Calculations with SIESTA at the BLYP level have now been completed for 8 films that contain tungsten, and the table gives their density of states near the Fermi level and work function. The crystal structures used here had been relaxed beforehand with PBEsol.

| crystal | crystal structure | film | DOS within 0.2 eV of the Fermi level (states/eV per atom) | work function (eV) |
|---|---|---|---|---|
| W2Mo(001) | I4/mmm | 9.4 Å | 0.957 | 3.26 |
| Ta2WMoN4(010) | Cm | 7.6 Å | 0.443 | 3.38 |
| HfCoW(110) | Fmmm | 6.4 Å | 1.073 | 3.50 |
| TaVWSi6(110) | I4mm | 4.5 Å | 0.650 | 3.82 |
| CoWP(010) | Pnma | 3.7 Å | 0.955 | 3.94 |
| AgW3(111) | Cu3Au type | 6.9 Å | 1.260 | 4.55 |
| AlW2(001) | Fmmm | 6.5 Å | 1.228 | 4.85 |
| WO2(100) | rutile | 9.9 Å | 0.380 | 5.66 |

The highest density of states near the Fermi level in the table belongs to AgW3(111), at 1.260 states/eV per atom, and the lowest to WO2(100), at 0.380 states/eV per atom. Across these crystals, work function does not follow density of states near the Fermi level in any obvious way.